# Crystals of space group P3m1 that contain arsenic: formation energy, mean nearest-neighbour distance and density

For 13 crystals of space group P3m1 that contain arsenic we have calculated the formation energy, mean nearest-neighbour distance and density with MACE-MPA-0, and the runs were done in MACE. The results are tabulated below. The mean atomic mass given in the table is simply taken from the formula of each crystal.

```
crystal     formation energy (eV/atom)  mean nearest-neighbour distance (Å)  density (g/cm³)  mean atomic mass (u)
AlGaSb4As6                     -0.0479                                 2.62             4.61                  86.1
In6As3P2N                      -0.1008                                 2.51             5.23                  82.5
In3Sb2As                       -0.1431                                 2.77             5.40                 110.5
Mn2AsCl                        -0.1519                                 2.47             3.72                  55.1
AlGa3Sb3As                     -0.1925                                 2.61             4.95                  84.5
Hg2AsCl                        -0.1958                                 2.67             6.69                 127.9
AlGa2InAs4                     -0.3389                                 2.51             4.80                  72.6
Ga6As5P                        -0.3599                                 2.46             4.91                  68.7
GaAl3As4                       -0.4537                                 2.48             3.97                  56.3
Al3InAs2N2                     -0.4601                                 2.08             4.41                  46.7
Al3As2N                        -0.4790                                 2.19             3.66                  40.8
AlGa3AsN3                      -0.5053                                 2.02             5.36                  44.1
Mg3AsP                         -0.6027                                 2.64             2.86                  35.8
```

The highest density in the table belongs to Hg2AsCl (6.69 g/cm³), and the lowest to Mg3AsP (2.86 g/cm³). Where the density is higher, the mean atomic mass is mostly higher as well, though not in every case.

It does not hold for AlGa3AsN3 against AlGaSb4As6: density 5.36 g/cm³ against 4.61 g/cm³, but mean atomic mass 44.1 u against 86.1 u, so the mean atomic mass of AlGa3AsN3 is lower. Volume per atom explains it: 31.02 Å³ for AlGaSb4As6 and 13.67 Å³ for AlGa3AsN3. That difference outweighs the heavier atoms of AlGaSb4As6, so AlGaSb4As6 ends up the less dense of the two. Although the density of In3Sb2As (5.40 g/cm³) is close to that of AlGa3AsN3 (5.36 g/cm³), the mean atomic mass is quite different, 110.5 u for In3Sb2As and 44.1 u for AlGa3AsN3.